Density, transverse speed of sound, formation energy and longitudinal speed of sound of crystals of 5 elements from calculation

Calculated density, transverse speed of sound, formation energy and longitudinal speed of sound of 19 crystals of 5 elements are collected in the table. All values were obtained with MACE-MPA-0 in MACE.

```
crystal,structure,density (g/cm³),transverse speed of sound (km/s),formation energy (eV/atom),longitudinal speed of sound (km/s)
Sc2Al4GaInO12,P1,4.17,4.251,-2.95,7.8
HfSiGeSnO8,P2,7.06,3.146,-2.48,6.5
AlGa2InBi2As2,Pm,5.90,1.772,-0.12,3.4
ZrHfCo3NiSi4,P2,7.56,3.552,-0.79,6.4
Na2AlInSi4O12,C2,3.63,4.140,-2.72,7.2
YMn6SiGe2Sn3,P-6m2,7.48,3.099,-0.26,5.1
ZnBe3Cd2Te3Se3,P31m,5.14,2.264,-0.53,4.2
Mg2Zn3CdTe2Se4,Cm,4.60,1.974,-0.79,3.9
GaCd2AgSe2S2,Fmm2,4.97,1.760,-0.56,3.7
CdSiGeSnO7,P1,5.20,3.202,-2.03,6.3
Ba2SrZr2SnO9,Cmmm,5.99,3.474,-3.03,6.3
CdCu2SiSeS3,Cm,4.48,2.328,-0.48,4.7
ZrSi4GeSn2O16,Fmmm,5.27,4.670,-2.28,8.3
TiSiGeSnO8,P1,2.88,2.161,-2.36,3.5
Sc3ZnGaCdO8,R3m,4.86,3.408,-2.70,6.8
La2Sc8AlInN12,C2/m,5.22,4.364,-1.48,7.6
TaNb2VC2N2,Pm,9.06,3.488,-0.61,7.2
NaLi2C3N3O3,Cm,1.71,1.968,-1.10,4.5
ZrHfSiSnO8,Pmm2,6.05,3.060,-2.86,6.7
```

A higher transverse speed of sound is, in most cases, accompanied by a higher longitudinal speed of sound. The trend does not hold for Ba2SrZr2SnO9 and ZrHfSiSnO8. Although the transverse speed of sound of Ba2SrZr2SnO9 is higher (3.474 km/s compared with 3.060 km/s), its longitudinal speed of sound is lower, at 6.3 km/s against 6.7 km/s. Of the crystals in the table, ZrSi4GeSn2O16 has the highest transverse speed of sound (4.670 km/s) and GaCd2AgSe2S2 the lowest transverse speed of sound (1.760 km/s). For the 4 crystals that contain selenium, the mean transverse speed of sound is 2.082 km/s. The remaining crystals average 3.317 km/s.